This table gives density of states near the Fermi level and Fermi velocity for 12 crystals that contain copper. Calculations done in GPAW 26.7.0 at the r2SCAN+D3(BJ) level. Mean atomic mass was taken from the chemical formula. No calculation involved.

```
crystal    structure  mean atomic mass (u)  DOS within 0.2 eV of the Fermi level (states/eV per atom)  mean Fermi velocity (×10⁵ m/s)
CuTe            Pmmn                 95.57                                                      0.331                            7.58
CuBr2           C2/m                 74.45                                                      0.695                            3.36
Cu2TeS          P4mm                 71.69                                                      0.617                            4.44
CuSe        wurtzite                 71.26                                                      0.713                            5.02
CuSe     zinc blende                 71.26                                                      0.773                            5.50
CuSe            Pmmn                 71.26                                                      0.441                            5.30
CuSe          P4/nmm                 71.26                                                      0.684                            4.66
CuS         wurtzite                 47.80                                                      0.741                            4.51
CuS        rock salt                 47.80                                                      0.509                            7.80
CuS2            R-3m                 42.56                                                      0.587                            5.50
Li2CuAs      Heusler                 38.09                                                      0.271                            5.58
CuO2            R-3m                 31.85                                                      0.893                            2.25
```

Most crystals here follow one pattern. The higher the density of states near the Fermi level, the lower the Fermi velocity. A few break it. CuSe (zinc blende) and Cu2TeS go against this. Density of states near the Fermi level: 0.773 states/eV per atom for CuSe (zinc blende), 0.617 states/eV per atom for Cu2TeS. Fermi velocity: 5.50 ×10⁵ m/s for CuSe (zinc blende), 4.44 ×10⁵ m/s for Cu2TeS. So CuSe (zinc blende) has the higher density of states near the Fermi level but the higher Fermi velocity. For Fermi velocity, CuS (rock salt) is at the top with 7.80 ×10⁵ m/s and CuO2 at the bottom with 2.25 ×10⁵ m/s.